Using UPET at the PET-MAD-S 1.6 level, the density, formation energy and volume per atom were computed for 11 crystals that contain germanium, and the table below reports them.

| crystal | structure | density (g/cm³) | formation energy (eV/atom) | volume per atom (Å³) |
|---|---|---|---|---|
| TiWGe2 | P4mm | 10.1 | -0.161 | 15.531 |
| Si2GeSn2 | R3m | 4.6 | 0.133 | 26.456 |
| Si4Ge3C | P3m1 | 3.9 | 0.281 | 18.402 |
| Cu2GeSe3 | Imm2 | 5.6 | -0.292 | 21.620 |
| TiMoGe2 | P4mm | 7.7 | -0.299 | 15.541 |
| LiAlGe | half-Heusler | 3.3 | -0.361 | 17.745 |
| Si2GeSn | P2_1/m | 4.2 | 0.096 | 24.254 |
| VPdGe | P4/nmm | 8.6 | -0.333 | 14.742 |
| BaHfGeCl | R3m | 6.6 | -0.959 | 26.687 |
| Zn2Ge | cubic Laves | 6.9 | 0.245 | 16.284 |
| Ge5SnN8 | R-3m | 6.7 | 0.000 | 10.463 |

The values for density and formation energy appear unrelated in this table.